GPAW was used with PBEsol for all entries. The table holds band gap and effective electron mass. It covers 8 crystals of space group Pmn2_1. Before these calculations, the structures were relaxed. The method for that step was PBE.

```
crystal,band gap (eV),electron mass (mₑ)
CaSO4,5.6,0.516
PbSO4,3.9,0.760
SnPbCl4,3.1,0.831
CdSO4,2.8,0.418
In2SeS,1.2,0.319
Cd2SeS,0.5,0.067
ZnCd2TeSeS,0.4,0.060
MnCdS2,0.3,0.079
```

Among these crystals, CaSO4 has the largest band gap. MnCdS2 has the smallest one. Compare the effective electron mass with the band gap. Crystals with a larger effective electron mass mostly have a larger band gap too. This is a tendency, not a rule. SnPbCl4 and CaSO4 break this trend. SnPbCl4 has the larger effective electron mass of the two, 0.831 mₑ against 0.516 mₑ. Yet its band gap is smaller: 3.1 eV against 5.6 eV.